Calculations with LDA in SIESTA supplied the band gaps shown below for 6 crystals that contain barium. The calculations start from structures relaxed beforehand with PBE. Mean atomic masses are derived from the formulae, not from the calculations.

```
crystal              mean atomic mass (u)  band gap (eV)
Ba2Sb (I4/mmm)                     132.14           0.00
Ba2Tl2CuO6 (I4/mmm)                 76.63           0.00
Ba3Hf2TaO9 (P4/mmm)                 72.93           0.00
Ba2SrTi3O9 (Cmmm)                   43.32           1.66
Ba2SrZr3O9 (Cmmm)                   52.00           3.01
Ba2SrHf3O9 (Cmmm)                   69.45           3.39
```

For Ba2SrTi3O9 1.66 eV, Ba2SrZr3O9 3.01 eV, Ba2SrHf3O9 3.39 eV, where one element moves down its group, the band gap grows throughout. On the whole, the mean atomic mass is lower where the band gap is larger.

The tendency does not hold for Ba2SrHf3O9 and Ba2SrTi3O9. With a band gap of 3.39 eV, Ba2SrHf3O9 exceeds Ba2SrTi3O9 (1.66 eV), while its mean atomic mass of 69.45 u is higher than the 43.32 u of Ba2SrTi3O9. The 3 crystals that contain strontium have a mean band gap of 2.69 eV, against 0.00 eV for the others.